**The distance to the site's neighbours, substitution energy and change in volume per atom of point defects in crystals that contain nickel**

The table covers 21 point defects in crystals that contain nickel. Its columns give the distance to the site's neighbours, substitution energy and change in volume per atom, as calculated with MACE-MPA-0 in MACE.

```
crystal,crystal structure,defect,mean distance to neighbours (Å),substitution energy (eV),change in volume (%)
Al3Ni,Cmmm,"Cd-doped, cell of 32 atoms",2.7823,0.99,1.5
InNi3Sn2,P6/mmm,"Mg-doped, cell of 36 atoms",2.6737,-0.06,-0.2
TlNi2S2,I4/mmm,"Mn-doped, cell of 25 atoms",2.1954,-1.06,1.3
Fe3Ni20B6,Fm-3m,"Pt-doped, cell of 29 atoms",2.1966,0.02,2.0
HfNi5,F-43m,"Pt-doped, cell of 24 atoms",2.4624,-0.38,2.0
Fe4Ni3Pt,Cmmm,"Ir-doped, cell of 32 atoms",2.5790,0.42,-0.4
Ni3Pt2,C2/m,"Zn-doped, cell of 30 atoms",2.6583,-0.75,0.5
Nb4NiSi,P4/mcc,"Pt-doped, cell of 24 atoms",2.6759,-0.57,1.5
TiNiSi4,P4/mmm,"Co-doped, cell of 24 atoms",2.3137,-0.51,-0.5
ZrNi,Cmcm,"Hf-doped, cell of 24 atoms",2.7030,-0.14,-0.2
Al2CoNi,P4/mmm,"Ga-doped, cell of 32 atoms",2.5852,1.94,1.8
NbNiSi,half-Heusler,"Ta-doped, cell of 24 atoms",2.4319,0.13,-0.1
ZrNiP2,P4/nmm,"B-doped, cell of 32 atoms",2.5415,1.55,-1.2
Al2NiRu,P4/mmm,"Ir-doped, cell of 32 atoms",2.7363,-0.62,-0.1
CrNiAs,P-62m,"P-doped, cell of 27 atoms",2.3608,-0.86,-1.6
CoNi3Si4,R3,"C-doped, cell of 32 atoms",2.4983,3.56,-1.1
Zr2Ni,I4/mcm,"Hf-doped, cell of 24 atoms",3.1626,-0.04,-0.2
NiAsSe,P2_13,"Te-doped, cell of 24 atoms",2.5411,0.43,1.8
FeCoNi2B4,Pm,"Mn-doped, cell of 32 atoms",2.1365,-0.14,0.3
SrNi2Ge,P6_3/mmc,"Ag-doped, cell of 32 atoms",2.6169,0.58,1.1
Ni7Cu,Fm-3m,"Zn-doped, cell of 32 atoms",2.5278,-0.41,0.6
```

C-doped CoNi3Si4 has the highest substitution energy in the table (3.56 eV). The lowest belongs to Mn-doped TlNi2S2 (−1.06 eV). No clear link between the substitution energy and the distance to the site's neighbours appears in these data. The 3 crystals that contain cobalt have a mean substitution energy of 1.79 eV. The others have a mean of −0.07 eV. All defects here are neutral, and their energies refer to atoms exchanged with the pure elements.